Table of defect formation energy and outward shift of the neighbours for phosphorus vacancies in crystals that contain phosphorus

Using VASP with PBEsol, defect formation energy and outward shift of the neighbours were calculated for 8 phosphorus vacancies in crystals that contain phosphorus. The table gives the results.

```
crystal,crystal structure,defect,defect formation energy (eV),mean outward shift of neighbours (Å)
GaAlP2,Cm,"P vacancy (site 3 of 6), cell of 35 atoms",3.819,-0.224
Au3PS3,R3c,"P vacancy, cell of 27 atoms",2.459,-0.066
AlIn4P5,R3m,"P vacancy (site 2 of 5), cell of 29 atoms",2.429,-0.300
LaP5,P2_1/m,"P vacancy (5-fold site), cell of 35 atoms",0.295,-0.297
AlGaPN,P3m1,"P vacancy, cell of 35 atoms",1.528,-0.135
BaZn2P2,I4/mmm,"P vacancy, cell of 24 atoms",1.867,-0.123
Al6GaP7,R3m,"P vacancy (site 3 of 7), cell of 41 atoms",3.883,-0.231
Al3GaInP5,R3m,"P vacancy (site 2 of 5), cell of 29 atoms",4.071,-0.207
```

For these entries, defect formation energy and outward shift of the neighbours appear unrelated. The defect formation energy ranges from 0.295 eV for the P vacancy in LaP5 to 4.071 eV for the P vacancy in Al3GaInP5.

Defect energies are for neutral defects, with atoms exchanged with the pure elements.